This table reports calculated density and mean nearest-neighbour distance for 9 crystals that contain tantalum. The calculations were made with MACE-MPA-0 in MACE 0.3.16. The mean atomic mass is fixed by the formula of each crystal and is therefore not a calculated result.

```
crystal,structure,mean atomic mass (u),density (g/cm³),mean nearest-neighbour distance (Å)
Li2TaNbO6,Amm2,38.37,4.34,1.9235
KNaTaAsO6,F-43m,41.40,5.94,2.0565
Li2TaOsO6,R3,48.11,7.49,1.9815
TaNbAl4,Imma,63.63,6.57,2.7254
Ti2Ta3NbC6,C2,66.96,10.22,2.1961
TaW3Si8,I4/mmm,79.76,9.69,2.6210
TaCoRuMo,Pmmm,109.23,12.45,2.7101
Ta8N5,P4/mmm,116.74,15.50,2.1614
Ta2W3Mo,Cmm2,168.23,16.73,2.7441
```

The mean nearest-neighbour distance ranges from 1.9235 Å for Li2TaNbO6 to 2.7441 Å for Ta2W3Mo. As a tendency, the mean atomic mass and the mean nearest-neighbour distance rise together: the crystals whose mean atomic mass is higher are mostly those whose mean nearest-neighbour distance is larger. Ta8N5 does not fit this tendency: its mean atomic mass is higher than that of TaNbAl4 (116.74 u against 63.63 u), yet its mean nearest-neighbour distance is smaller (2.1614 Å against 2.7254 Å).

Such calculations cannot establish that all of these crystals can be made. Some of them have only been described on paper.